**Results for films with (100) faces that contain oxygen: surface energy, mean nearest-neighbour distance and minimum direct gap**

For 9 films with (100) faces that contain oxygen, surface energy, mean nearest-neighbour distance and minimum direct gap were calculated with PBEsol in VASP 6.6.1 and are given in the table.

| crystal | crystal structure | film | surface energy (J/m²) | mean nearest-neighbour distance (Å) | minimum direct gap (eV) |
|---|---|---|---|---|---|
| Sn3PbO8(100) | Cmmm | 10.2 Å | 1.124 | 2.04 | 0.55 |
| NaAgO2(100) | C2/m | 5.6 Å | 0.246 | 2.09 | 1.06 |
| CsAuO(100) | Cmcm | 8.7 Å | 0.235 | 2.32 | 1.11 |
| Sr2ScVO6(100) | I4/m | 8.3 Å | 0.981 | 1.97 | 1.66 |
| Mg2CdO3(100) | C2/m | 13.2 Å | 0.686 | 2.12 | 2.02 |
| GeSnO4(100) | I-4m2 | 3.9 Å | 0.747 | 1.86 | 2.35 |
| SnPbOF2(100) | Pmmn | 8.0 Å | 0.293 | 2.23 | 2.62 |
| BaSrZr2O6(100) | I-42m | 8.7 Å | 1.210 | 2.13 | 3.71 |
| MgSiO3(100) | C2/m | 6.2 Å | 0.229 | 1.72 | 5.03 |

Of the crystals listed, CsAuO(100) had the largest mean nearest-neighbour distance, 2.32 Å, and MgSiO3(100) the smallest mean nearest-neighbour distance, 1.72 Å. The mean nearest-neighbour distance and the minimum direct gap did not follow each other in any clear way here.